I calculated the net spin moments per atom of 10 crystals that contain cobalt with HSE06 in VASP, and the table below lists the results. The geometries come from an earlier relaxation with r2SCAN. The mean atomic mass is determined by the formula and is not a computed result.

```
crystal       structure  net moment per atom (μB)  mean atomic mass (u)
TlCoF3           P4/mmm                      0.00                  64.1
Al7Co5Pt2          P2/m                      0.31                  62.4
Al7Co3Ni2Pt2       P2/m                      0.30                  62.4
Rb2ZnCoCl6        P-3m1                      0.30                  50.8
Co3CuPd4O8         R-3m                      0.13                  49.6
HfCoF6            Fm-3m                      0.38                  43.9
CoS2               Pa-3                      0.33                  41.0
CoNiO3              R-3                      0.20                  33.1
KCoF3            P4/mmm                      0.00                  31.0
Mg2ZnCoF8           P-1                      0.25                  27.1
```

In this set the mean atomic mass does not follow the net spin moment per atom in any clear way.

I cannot tell from these calculations whether every one of these crystals can be made. Some are known only on paper.